Point defects in crystals that contain indium and their calculated maximum shift of a host atom and outward shift of the neighbours

The table below lists the maximum shift of a host atom and outward shift of the neighbours of 15 point defects in crystals that contain indium, calculated with PBE in VASP.

| crystal | crystal structure | defect | max. shift of a host atom (Å) | mean outward shift of neighbours (Å) |
|---|---|---|---|---|
| LiIn2Pt | Heusler | Pt-on-In antisite, cell of 32 atoms | 0.17 | -0.04 |
| AlIn5As4P2 | Pm | Al-on-In antisite (site 3 of 5), cell of 24 atoms | 0.15 | -0.13 |
| AlIn2AsP2 | P3m1 | As vacancy, cell of 23 atoms | 0.43 | -0.17 |
| In3SbAsP | Pm | As-on-In antisite (site 1 of 6), cell of 24 atoms | 0.09 | -0.02 |
| Al3InSb4 | Pmm2 | Sb vacancy (next to 4 Al), cell of 31 atoms | 0.34 | -0.27 |
| AlInBiSb | R3m | Sb vacancy, cell of 27 atoms | 0.59 | -0.29 |
| InAg6Sn | P4/mmm | In-on-Ag antisite (next to 8 Ag and 4 In), cell of 32 atoms | 0.09 | 0.04 |
| InSn3 | Cu3Au type | Sn vacancy, cell of 31 atoms | 0.11 | -0.06 |
| GaInSbAs | P3m1 | As-on-Ga antisite, cell of 36 atoms | 0.12 | 0.11 |
| Al2In5As7 | R3m | As vacancy (site 1 of 7), cell of 41 atoms | 0.45 | -0.27 |
| In6Sb2AsP3 | P3m1 | Sb vacancy (site 2 of 2), cell of 35 atoms | 0.56 | -0.32 |
| YGa2InO6 | R3 | In-on-Y antisite, cell of 40 atoms | 0.07 | -0.04 |
| AlGaInAs3 | P3m1 | As-on-In antisite, cell of 24 atoms | 0.07 | 0.00 |
| GaInAs2 | P3m1 | As-on-In antisite (site 2 of 2), cell of 32 atoms | 0.04 | -0.02 |
| GaIn3P4 | Cm | Ga-on-P antisite (site 3 of 4), cell of 32 atoms | 0.13 | 0.07 |

As a general tendency, rather than a rule, the crystals with a larger maximum shift of a host atom are those with a smaller outward shift of the neighbours. Compared with the In-on-Y antisite in YGa2InO6, the Ga-on-P antisite in GaIn3P4 has the larger maximum shift of a host atom (0.13 Å against 0.07 Å) and nevertheless the larger outward shift of the neighbours (0.07 Å against -0.04 Å), contrary to the tendency.

A further exception is found for the As-on-Ga antisite in GaInSbAs and the As-on-In antisite in GaInAs2. Although the As-on-Ga antisite in GaInSbAs has the larger maximum shift of a host atom (0.12 Å against 0.04 Å), its outward shift of the neighbours of 0.11 Å is larger than that of the As-on-In antisite in GaInAs2, which is -0.02 Å. Among the 5 crystals that contain gallium, the outward shift of the neighbours averages 0.02 Å, whereas the remaining crystals average -0.15 Å. Among these crystals, the outward shift of the neighbours is largest for the As-on-Ga antisite in GaInSbAs (0.11 Å) and smallest for the Sb vacancy in In6Sb2AsP3 (-0.32 Å).